# Log entry: outward shift of the neighbours, gap between filled and empty levels and defect formation energy of point defects in crystals that contain selenium

Calculated values, r2SCAN+rVV10 in VASP: outward shift of the neighbours, gap between filled and empty levels and defect formation energy for 9 point defects in crystals that contain selenium, one row per crystal.

```
crystal,crystal structure,defect,mean outward shift of neighbours (Å),gap between filled and empty levels (eV),defect formation energy (eV)
W2TeSe3,P3m1,"Se-on-Te antisite (site 1 of 2), cell of 36 atoms",-0.049,0.68,-0.96
W2Te2SeS,P3m1,"S-on-Se antisite, cell of 24 atoms",-0.030,0.57,-0.44
W2Mo2Te5Se3,P3m1,"W-on-Mo antisite (site 1 of 2), cell of 36 atoms",-0.001,0.68,0.54
PdSeS,Pca2_1,"Pd vacancy, cell of 23 atoms",0.046,0.00,1.93
Mo4Te3Se3S2,P3m1,"Te vacancy (site 2 of 3), cell of 35 atoms",-0.067,0.08,2.00
MoTeSe,P6_3mc,"Te vacancy, cell of 23 atoms",-0.068,0.26,2.65
Ge2TeSe,R3m,"Te vacancy, cell of 27 atoms",-0.132,0.05,2.67
W4TeSe7,P3m1,"W vacancy (site 1 of 4), cell of 35 atoms",-0.044,0.00,3.45
Mo2TeSe2S,P3m1,"S vacancy, cell of 23 atoms",-0.004,0.03,3.76
```

The outward shift of the neighbours does not follow the defect formation energy in any obvious way here. The defects here are neutral. Their energies refer to exchanging atoms with the pure elements.